For 13 crystals with the half-Heusler structure we calculated the lattice parameter a and density with PBE in VASP 6.6.1, and the results are in the table below.

```
crystal   a (Å)  density (g/cm³)
KCuO     5.8887              3.9
YHF      5.4205              4.5
VCoSi    5.4169              5.8
MnAgSi   6.0080              5.8
AlCoCu   5.5370              5.8
KInPt    6.9865              6.8
InAgO    5.9207              7.6
RuMoSi   5.8055              7.6
TiPtSi   5.8971              8.8
CeCuBi   6.7643              8.9
LuPtSb   6.5440             11.7
GdPtBi   6.7892             11.9
LuPtBi   6.6673             13.0
```

On the whole, the lattice parameter a and the density go up together: a larger lattice parameter a tends to come with a higher density. KInPt and LuPtSb do not follow this. The lattice parameter a of KInPt is larger (6.9865 Å versus 6.5440 Å), but its density of 6.8 g/cm³ is lower than the 11.7 g/cm³ of LuPtSb. For KCuO and InAgO the lattice parameter a is nearly the same (5.8887 Å vs. 5.9207 Å), but the density differs noticeably (3.9 g/cm³ vs. 7.6 g/cm³).